## Surface energy, work function and density of states near the Fermi level of films with (110) faces

We calculated the surface energy, work function and density of states near the Fermi level of 10 films with (110) faces with PBEsol. The runs were done in CP2K. The table shows the results.

```
crystal        crystal structure    film  surface energy (J/m²)  work function (eV)  DOS within 0.2 eV of the Fermi level (states/eV per atom)
Pt(110)                      fcc   4.2 Å                   2.50                5.50                                                      2.534
WMo2(110)                 I4/mmm   6.6 Å                   3.38                4.77                                                      0.971
Fe3Sn(110)                 Fm-3m   4.2 Å                   1.39                4.44                                                      0.931
Al2GaCo3(110)             P4/mmm   8.0 Å                   2.24                4.91                                                      0.761
AlPt(110)              CsCl type   6.5 Å                   1.25                4.85                                                      0.418
HfTi2N3(110)              I4/mmm   6.5 Å                   1.57                2.65                                                      0.359
Li2InAg(110)               F-43m   9.2 Å                   0.88                4.07                                                      0.294
NiPdSiGe(110)               Pmm2   9.3 Å                   0.93                4.68                                                      0.280
HfTaC2(110)               P4/mmm   9.0 Å                   1.84                3.75                                                      0.216
YScAs2(110)               P4/mmm  11.2 Å                   0.75                4.37                                                      0.092
```

The work function and the density of states near the Fermi level tend to rise together. A larger work function mostly goes with a higher density of states near the Fermi level. One exception is YScAs2(110). It has a larger work function than HfTi2N3(110) (4.37 eV against 2.65 eV), but a lower density of states near the Fermi level (0.092 states/eV per atom against 0.359 states/eV per atom). Compare also Al2GaCo3(110) with WMo2(110). Al2GaCo3(110) has the larger work function of the two (4.91 eV and 4.77 eV). Even so, the density of states near the Fermi level of Al2GaCo3(110) is lower: 0.761 states/eV per atom, against 0.971 states/eV per atom for WMo2(110). The work function ranges from 2.65 eV for HfTi2N3(110) to 5.50 eV for Pt(110).